# Crystals of space group Pm that contain oxygen and their calculated effective electron masses

The following table contains effective electron masses for 6 crystals of space group Pm that contain oxygen. The values were calculated with SIESTA 5.4.2 at the RPBE level. Prior to these calculations, all structures were relaxed using PBEsol. Unlike the other values, the mean atomic mass follows from the chemical formula.

| crystal | electron mass (mₑ) | mean atomic mass (u) |
|---|---|---|
| Mg6ScAl2GaO12 | 0.35 | 23.0 |
| ScAl2GaO6 | 0.42 | 26.5 |
| YAl2GaO6 | 0.42 | 30.9 |
| ZrHfTi2O8 | 1.02 | 41.1 |
| Al2GaBiO6 | 2.67 | 42.9 |
| La2LuScO6 | 0.70 | 59.4 |

Of all entries, the effective electron mass is largest for Al2GaBiO6 (2.67 mₑ) and smallest for Mg6ScAl2GaO12 (0.35 mₑ). The mean atomic mass is mostly higher where the effective electron mass is larger. This tendency is not followed by ZrHfTi2O8 and La2LuScO6. Although ZrHfTi2O8 has the larger effective electron mass (1.02 mₑ against 0.70 mₑ), its mean atomic mass is lower (41.1 u against 59.4 u). When the 3 crystals that contain scandium are taken separately, their mean effective electron mass is 0.49 mₑ, against 1.37 mₑ for all others.